We calculated the longitudinal speed of sound and elastic constant C12 of 9 crystals of space group F-43m with SevenNet-0, using SevenNet, and collected the results in this table. The mean atomic mass column comes straight from the chemical formula, not from the calculations.

```
crystal	longitudinal speed of sound (km/s)	C12 (GPa)	mean atomic mass (u)
MgAl4CdO8	7.9	151	26.62
TiNbCo4	5.7	167	62.75
AlAgRhRu	4.4	161	84.71
ZnIn4CdO8	5.4	110	54.65
MgSc4ZnO8	7.6	108	28.39
InCu4Ag	4.1	102	79.48
TaNbMn4	4.7	180	82.27
LiYbRhSb	3.7	75	101.17
TaNbCo4	5.0	180	84.93
```

Among these, MgAl4CdO8 has the highest longitudinal speed of sound (7.9 km/s) and LiYbRhSb has the lowest longitudinal speed of sound (3.7 km/s). On the whole, a higher mean atomic mass goes along with a lower longitudinal speed of sound in this table. TaNbCo4 doesn't follow this tendency: its mean atomic mass is higher than that of InCu4Ag (84.93 u against 79.48 u), yet its longitudinal speed of sound is higher (5.0 km/s against 4.1 km/s). On average, the longitudinal speed of sound is 7.0 km/s for the 3 crystals that contain oxygen and 4.6 km/s for the rest.